# Results for crystals of four elements: band gap, volume per atom and formation energy

The values of band gap, volume per atom and formation energy shown here for 13 crystals of four elements were obtained from calculations with HSE06, run in the unnamed plane-wave code. The mean atomic mass in the table comes from the formula of each crystal rather than from the calculations.

```
crystal             band gap (eV)  mean atomic mass (u)  volume per atom (Å³)  formation energy (eV/atom)
SiGe2SnO8 (Immm)             4.15                  35.0                   9.6                      -1.880
Mg3ZnC4N8 (R-3m)             3.91                  18.6                  10.9                      -0.487
ZrNb2CN2 (I4/mmm)            0.00                  52.8                  11.2                      -1.078
Y3Sc2AlN6 (C2/m)             1.27                  39.0                  12.5                      -1.668
LaYV2O8 (I-4)                4.53                  38.1                  12.6                      -3.111
Ca3Zr2HfN6 (C2/m)            1.41                  47.1                  13.1                      -1.618
Ba2ZrSnO6 (Fm-3m)            5.94                  58.1                  14.3                      -2.860
HfTi2AlN (Cmcm)              0.00                  63.0                  14.6                      -1.050
CoPd2W2Si4 (P3m1)            0.00                  83.5                  14.9                       0.176
Zr4Ti4Ag3Hg (I4mm)           0.00                  90.0                  19.4                      -0.076
InAu2PdSb (P3m1)             0.00                 147.4                  21.7                      -0.145
MgSn2Pb2Se5 (Imm2)           0.41                 107.1                  26.9                      -0.645
Pb6Te3SeS2 (Pmmm)            0.61                 147.4                  31.1                      -0.485
```

On the whole, volume per atom and mean atomic mass rise together in this table: where the volume per atom is larger, the mean atomic mass is mostly higher too. The tendency does not hold for LaYV2O8 and ZrNb2CN2. Although the volume per atom of LaYV2O8 is larger (12.6 Å³ compared with 11.2 Å³), its mean atomic mass of 38.1 u is lower than the 52.8 u of ZrNb2CN2.

In volume per atom, the table spans from SiGe2SnO8, at 9.6 Å³, up to Pb6Te3SeS2, at 31.1 Å³. Averaged over the 5 crystals that contain nitrogen, the volume per atom is 12.5 Å³, while the remaining crystals average 18.8 Å³.